Crystals of two elements compared by Fermi velocity and maximum atomic spin moment

The table collects v2-sregTM results from VASP for the Fermi velocity and maximum atomic spin moment of 7 crystals of two elements. The calculations start from structures relaxed with PBEsol.

| crystal | mean Fermi velocity (×10⁵ m/s) | max. spin moment of an atom (μB) |
|---|---|---|
| NiAg (P4/mmm) | 3.18 | 0.357 |
| VPd3 (I4/mmm) | 3.23 | 0.604 |
| TiCo3 (Cu3Au type) | 2.71 | 1.134 |
| AlCo3 (Cu3Au type) | 2.73 | 1.402 |
| FeSe (NiAs type) | 2.97 | 2.071 |
| FeCo3 (Cu3Au type) | 4.04 | 2.616 |
| MnNi (CsCl type) | 3.12 | 3.528 |

Across the table, the Fermi velocity does not follow the maximum atomic spin moment in any clear way.